All values in the table come from PBEsol calculations in VASP 6.6.1, and they cover the mean nearest-neighbour distance, density of states near the Fermi level and surface energy of 10 films with (11-20) faces.

```json
[
  {"crystal": "MoSi3C4(11-20)", "crystal structure": "P3m1", "film": "4.6 Å", "mean nearest-neighbour distance (Å)": 1.84, "DOS within 0.2 eV of the Fermi level (states/eV per atom)": 0.289, "surface energy (J/m²)": 2.525},
  {"crystal": "Al3CuPt(11-20)", "crystal structure": "P3m1", "film": "4.2 Å", "mean nearest-neighbour distance (Å)": 2.50, "DOS within 0.2 eV of the Fermi level (states/eV per atom)": 0.383, "surface energy (J/m²)": 1.424},
  {"crystal": "NiCuSb2(11-20)", "crystal structure": "P-3m1", "film": "14.2 Å", "mean nearest-neighbour distance (Å)": 2.52, "DOS within 0.2 eV of the Fermi level (states/eV per atom)": 0.438, "surface energy (J/m²)": 0.972},
  {"crystal": "ZnNiSn2(11-20)", "crystal structure": "P-3m1", "film": "8.3 Å", "mean nearest-neighbour distance (Å)": 2.53, "DOS within 0.2 eV of the Fermi level (states/eV per atom)": 0.490, "surface energy (J/m²)": 1.016},
  {"crystal": "TaNbC2(11-20)", "crystal structure": "P-6m2", "film": "4.5 Å", "mean nearest-neighbour distance (Å)": 2.10, "DOS within 0.2 eV of the Fermi level (states/eV per atom)": 0.599, "surface energy (J/m²)": 2.811},
  {"crystal": "CaIn2(11-20)", "crystal structure": "P6_3/mmc", "film": "4.9 Å", "mean nearest-neighbour distance (Å)": 3.02, "DOS within 0.2 eV of the Fermi level (states/eV per atom)": 0.802, "surface energy (J/m²)": 0.857},
  {"crystal": "MgZr(11-20)", "crystal structure": "R-3m", "film": "9.1 Å", "mean nearest-neighbour distance (Å)": 2.95, "DOS within 0.2 eV of the Fermi level (states/eV per atom)": 0.890, "surface energy (J/m²)": 1.431},
  {"crystal": "TaWN2(11-20)", "crystal structure": "P-6m2", "film": "4.3 Å", "mean nearest-neighbour distance (Å)": 2.09, "DOS within 0.2 eV of the Fermi level (states/eV per atom)": 0.908, "surface energy (J/m²)": 2.813},
  {"crystal": "Ti2N(11-20)", "crystal structure": "R-3m", "film": "6.0 Å", "mean nearest-neighbour distance (Å)": 1.98, "DOS within 0.2 eV of the Fermi level (states/eV per atom)": 1.046, "surface energy (J/m²)": 2.962},
  {"crystal": "CoCu(11-20)", "crystal structure": "WC type", "film": "12.3 Å", "mean nearest-neighbour distance (Å)": 2.39, "DOS within 0.2 eV of the Fermi level (states/eV per atom)": 1.110, "surface energy (J/m²)": 2.300}
]
```

Crystals with a higher surface energy mostly have a smaller mean nearest-neighbour distance, though not in every case. MgZr(11-20) doesn't follow this. Its surface energy is higher than that of NiCuSb2(11-20) (1.431 J/m² against 0.972 J/m²), yet its mean nearest-neighbour distance, 2.95 Å, is larger than the 2.52 Å of NiCuSb2(11-20). Ti2N(11-20) has the highest surface energy in the table, at 2.962 J/m², and CaIn2(11-20) the lowest, at 0.857 J/m².